**Crystals of space group Cmmm: volume per atom and density of states near the Fermi level**

19 crystals of space group Cmmm. Columns: volume per atom and density of states near the Fermi level. Values calculated with r2SCAN+SOC, run in the unnamed code. The mean atomic mass column comes from the formula, not from the calculations.

| crystal | volume per atom (Å³) | mean atomic mass (u) | DOS within 0.2 eV of the Fermi level (states/eV per atom) |
|---|---|---|---|
| Zr3TaC4 | 12.490 | 62.8 | 0.195 |
| Hf4CN3 | 11.794 | 96.0 | 0.259 |
| Zr4CN3 | 12.316 | 52.4 | 0.290 |
| Ti4CN3 | 9.632 | 30.7 | 0.362 |
| ZrTaCo4Si4 | 12.843 | 62.0 | 0.407 |
| W3Mo | 15.855 | 161.9 | 0.412 |
| RuW | 14.780 | 142.5 | 0.449 |
| TaWMo4 | 16.003 | 124.8 | 0.449 |
| Hf2NbN | 16.387 | 116.0 | 0.462 |
| HfTaMo4 | 16.736 | 123.9 | 0.507 |
| V4C3 | 9.860 | 34.3 | 0.575 |
| Hf2TiN | 16.357 | 104.7 | 0.583 |
| NbMo | 16.665 | 94.4 | 0.604 |
| V5Ir | 13.234 | 74.5 | 0.725 |
| TaRu | 15.721 | 141.0 | 0.798 |
| V5Si | 13.015 | 47.1 | 0.838 |
| V5Au | 13.789 | 75.3 | 0.879 |
| NbRu | 15.777 | 97.0 | 0.971 |
| TiMo | 15.806 | 71.9 | 1.106 |

Range of volume per atom: from 9.632 Å³ for Ti4CN3 to 16.736 Å³ for HfTaMo4. In most rows a larger volume per atom goes with a higher mean atomic mass. Exception: NbMo has the larger volume per atom (16.665 Å³ vs 14.780 Å³ for RuW), but its mean atomic mass is lower (94.4 u vs 142.5 u). HfTaMo4 against W3Mo is a further case. The volume per atom of HfTaMo4 is larger (16.736 Å³ against 15.855 Å³), while its mean atomic mass, at 123.9 u, is lower than the 161.9 u found for W3Mo. Volume per atom along the group: Ti4CN3 9.632 Å³, Zr4CN3 12.316 Å³, Hf4CN3 11.794 Å³. Not monotonic.